Properties of films that contain magnesium: ionisation energy, electron affinity and minimum direct gap

The table lists the ionisation energy, electron affinity and minimum direct gap of 10 films that contain magnesium, as calculated with SCAN in VASP. Structural relaxation had been carried out separately, with PBE, prior to these calculations.

| crystal | crystal structure | film | ionisation energy (eV) | electron affinity (eV) | minimum direct gap (eV) |
|---|---|---|---|---|---|
| CaMgH4(100) | P2_1/m | 5.8 Å | 6.0 | 2.8 | 3.6 |
| MgZnSeS(11-20) | P3m1 | 4.1 Å | 6.6 | 3.1 | 3.5 |
| Mg2SeS(11-20) | P3m1 | 10.3 Å | 6.5 | 3.0 | 3.5 |
| MgAlGaO4(11-20) | R3m | 6.3 Å | 6.5 | 3.5 | 2.9 |
| Mg4TeSe3(11-20) | R3m | 10.8 Å | 5.9 | 3.3 | 2.7 |
| Mg2PBr(11-20) | R3m | 4.2 Å | 5.5 | 3.3 | 2.5 |
| Mg2ZnCdO4(11-20) | P3m1 | 6.7 Å | 6.0 | 4.0 | 1.9 |
| MgAl2N2(11-20) | R-3m | 9.1 Å | 4.1 | 3.1 | 1.2 |
| MgGeP2(110) | I-42d | 8.2 Å | 5.6 | 4.5 | 1.2 |
| Mg3Bi2(11-20) | P-3m1 | 4.7 Å | 4.7 | 3.6 | 1.1 |

CaMgH4(100) shows the largest minimum direct gap of the table and Mg3Bi2(11-20) the smallest. Crystals with a larger minimum direct gap mostly have a higher ionisation energy as well. Not all crystals follow this pattern. For CaMgH4(100), the minimum direct gap is 3.6 eV and thus larger than the 2.9 eV of MgAlGaO4(11-20), while the ionisation energy of CaMgH4(100) (6.0 eV) is lower than that of MgAlGaO4(11-20) (6.5 eV). A mean minimum direct gap of 3.2 eV is found for the 3 crystals that contain selenium. For the others, the mean is 2.1 eV.